# Crystals of space group P-6m2 and their calculated elastic constant C33, basal-plane product of resistivity and mean free path, Fermi velocity and c-axis Drude plasma energy

The following table reports the elastic constant C33, basal-plane product of resistivity and mean free path, Fermi velocity and c-axis Drude plasma energy of 7 crystals of space group P-6m2. All values were computed at the PBEsol level with the unnamed code.

```
crystal,C33 (GPa),basal-plane product of resistivity and mean free path (×10⁻¹⁶ Ω m²),mean Fermi velocity (×10⁵ m/s),c-axis Drude plasma energy (eV)
SrMgGe,40.0,47.2,2.9,2.24
Mo2AlC,412.4,8.5,3.6,2.41
Nb2AsP,384.8,63.1,3.1,2.65
Mo2SbAs,350.5,13.2,4.7,5.08
NiAg3,221.3,7.8,5.2,5.40
Mo2SbP,375.8,12.9,4.7,5.68
VRuGe,398.7,11.5,4.0,6.09
```

No clear relation between the elastic constant C33 and the basal-plane product of resistivity and mean free path is apparent in these data.